# Calculated volume per atom, band gap and effective hole mass for crystals of space group P-4m2

What follows is a table of volume per atom, band gap and effective hole mass for 6 crystals of space group P-4m2, all of it calculated with rev-vdW-DF2 in VASP.

| crystal | volume per atom (Å³) | band gap (eV) | hole mass (mₑ) |
|---|---|---|---|
| Cd2TeS | 30.14 | 0.4 | 0.13 |
| Zn2TeS | 24.11 | 0.8 | 0.22 |
| Mg2TeS | 27.79 | 1.6 | 0.59 |
| ScTaO4 | 10.61 | 2.5 | 1.23 |
| ScNbO4 | 10.75 | 1.7 | 1.29 |
| YTaO4 | 11.45 | 2.3 | 1.36 |

Cd2TeS has the largest volume per atom here (30.14 Å³), while ScTaO4 sits at the other end with 10.61 Å³. As a rule of thumb, the volume per atom and the band gap pull in opposite directions here: where the volume per atom is larger, the band gap tends to be smaller. The tendency does not hold for Mg2TeS compared with Zn2TeS. Although the volume per atom of Mg2TeS is larger (27.79 Å³ against 24.11 Å³), its band gap, 1.6 eV, is larger than the 0.8 eV of Zn2TeS. Splitting the table in two, I get a mean volume per atom of 27.35 Å³ for the 3 crystals that contain sulfur and of 10.94 Å³ for the rest.